The table below lists the calculated elastic constant C12, minimum optical phonon frequency, Debye temperature and longitudinal speed of sound of 10 crystals of three elements, obtained with PBEsol in VASP 6.6.1.

| crystal | C12 (GPa) | min. optical phonon at Γ (cm⁻¹) | elastic Debye temperature (K) | longitudinal speed of sound (km/s) |
|---|---|---|---|---|
| B2SbAs (R3m) | 51.87 | 110 | 546 | 6.635 |
| AlFeMo (I4mm) | 126.43 | 248 | 545 | 6.924 |
| Al3Ni2Rh (P4/mmm) | 136.02 | 130 | 525 | 6.694 |
| LiRuP (P-62m) | 124.68 | 169 | 505 | 6.446 |
| MgHfO3 (R-3) | 134.43 | 129 | 484 | 5.969 |
| Al3RhIr2 (P4/mmm) | 166.83 | 95 | 444 | 5.776 |
| Hf2GaC (P6_3/mmc) | 80.56 | 53 | 402 | 5.079 |
| SrPd2O6 (P-31m) | 106.22 | 119 | 350 | 5.131 |
| TaInPt (half-Heusler) | 137.98 | 153 | 280 | 4.446 |
| Cs2SnCl6 (Fm-3m) | 7.98 | 46 | 138 | 2.321 |

As a rule, though not without exceptions, a higher longitudinal speed of sound goes together with a higher Debye temperature in this table. Compare AlFeMo with B2SbAs. With 6.924 km/s against 6.635 km/s, AlFeMo has the higher longitudinal speed of sound, and still its Debye temperature is lower: 545 K against 546 K.